## The distance to the site's neighbours and gap between filled and empty levels of selenium-doped crystals

Here we compare 11 selenium-doped crystals by their distance to the site's neighbours and gap between filled and empty levels. The values are not measured but calculated, with PBEsol in the unnamed code.

\begin{tabular}{lrrrr}
\hline
crystal & crystal structure & defect & mean distance to neighbours (Å) & gap between filled and empty levels (eV) \\
\hline
InTe & I4/mcm & Se-doped, +1\% biaxial strain in the (001) plane, cell of 32 atoms & 2.6347 & 0.017 \\
CdHgS2 & Pna2\_1 & Se-doped, cell of 32 atoms & 2.6285 & 0.246 \\
ZnS & P6\_3mc & Se-doped, cell of 36 atoms & 2.6225 & 1.235 \\
Ga2InAs3 & Cm & Se-doped, +0.8\% biaxial strain in the (10-10) plane, cell of 24 atoms & 2.5961 & 0.000 \\
GaAs & Pa-3 & Se-doped, cell of 32 atoms & 2.5759 & 0.000 \\
Nb2W2MoS10 & – & Se-doped, sheet, cell of 30 atoms & 2.5589 & 0.000 \\
MnHg2S3 & I-4m2 & Se-doped, cell of 24 atoms & 2.5530 & 0.000 \\
WMoS4 & – & Se-doped, sheet, cell of 36 atoms & 2.5223 & 1.800 \\
Ag2HgGeTe3S & Cm & Se-doped, cell of 32 atoms & 2.5133 & 0.000 \\
GaInO3 & P6\_3/mmc & Se-doped, cell of 30 atoms & 2.4576 & 0.814 \\
ZnO & zinc blende & Se-doped, cell of 32 atoms & 2.3387 & 0.490 \\
\hline
\end{tabular}

There is no obvious connection here between gap between filled and empty levels and distance to the site's neighbours. Looking down the column for distance to the site's neighbours, we find the largest value for Se-doped InTe (2.6347 Å) and the smallest for Se-doped ZnO (2.3387 Å).